### Volume per atom and band gap of crystals that contain oxygen

Here we have calculated the volume per atom and band gap for 10 crystals that contain oxygen, using PBEsol as the method and ABINIT as the program, and collected the results in a table. We should keep in mind that the mean atomic mass is fixed by the formula and is therefore not a calculated result.

```
crystal,structure,mean atomic mass (u),volume per atom (Å³),band gap (eV)
Pb2SO,Pmma,116,21.091,0.000
Rb2KAuO,P4/mmm,85,31.150,0.170
Y6Al2O,Fm-3m,67,23.460,0.000
Ba2HfTiO6,P4/mmm,60,13.401,1.812
Y2HfTiO7,Cm,47,15.211,4.305
ScGa2InO6,R3,40,10.881,2.823
CsMo2BO8,P-3m1,39,16.455,3.432
Ga2O3,R3m,37,10.248,1.977
AlPO4,P3_221,20,13.171,5.714
SiCO4,P2_1,17,10.668,6.498
```

There is a clear trend between the volume per atom and the mean atomic mass. On the whole, the crystals with a larger volume per atom also show a higher mean atomic mass. We should not expect the rule to hold for every pair. For CsMo2BO8 and Ba2HfTiO6, the volume per atom values are 16.455 Å³ and 13.401 Å³, so CsMo2BO8 has the larger one, but the mean atomic mass values are 39 u and 60 u, and the mean atomic mass of CsMo2BO8 is lower.

A similar volume per atom does not guarantee a similar mean atomic mass, as Ba2HfTiO6 and AlPO4 show. With 13.401 Å³ and 13.171 Å³, their volume per atom hardly differs, but the mean atomic mass is 60 u and 20 u respectively. If we sort the table by volume per atom, Rb2KAuO comes out on top with 31.150 Å³, and Ga2O3 sits at the bottom with 10.248 Å³.

We should add that calculations alone do not show whether all of these crystals can be made. Several of them are so far purely theoretical.